## Results for films with (10-10) faces: work function, density of states near the Fermi level and maximum atomic spin moment

The table lists work function, density of states near the Fermi level and maximum atomic spin moment for 6 films with (10-10) faces, calculated with r2SCAN+rVV10 in VASP. Atomic positions and cell parameters were taken from a preceding PBEsol relaxation.

| crystal | crystal structure | film | work function (eV) | DOS within 0.2 eV of the Fermi level (states/eV per atom) | max. spin moment of an atom (μB) |
|---|---|---|---|---|---|
| Cr3Te2Se(10-10) | – | 10 Å, Se at the surface | 4.678 | 0.33 | 3.94 |
| Cr3Te2S(10-10) | – | 10 Å, S at the surface | 4.651 | 0.33 | 3.94 |
| CrTe(10-10) | – | 10 Å, Te at the surface | 4.635 | 0.33 | 3.93 |
| CrSb(10-10) | NiAs type | 3.4 Å | 4.925 | 0.93 | 3.54 |
| FePd(10-10) | NiAs type | 9.3 Å | 4.775 | 0.72 | 3.19 |
| Ni(10-10) | hcp | 6.4 Å | 4.894 | 1.45 | 0.83 |

The 3 crystals that contain tellurium have a mean density of states near the Fermi level of 0.33 states/eV per atom. The others have a mean of 1.03 states/eV per atom. In general, where the maximum atomic spin moment is larger, the density of states near the Fermi level is lower. Compare CrSb(10-10) (maximum atomic spin moment 3.54 μB, density of states near the Fermi level 0.93 states/eV per atom) with FePd(10-10) (maximum atomic spin moment 3.19 μB, density of states near the Fermi level 0.72 states/eV per atom). Here the crystal with the larger maximum atomic spin moment has the higher density of states near the Fermi level.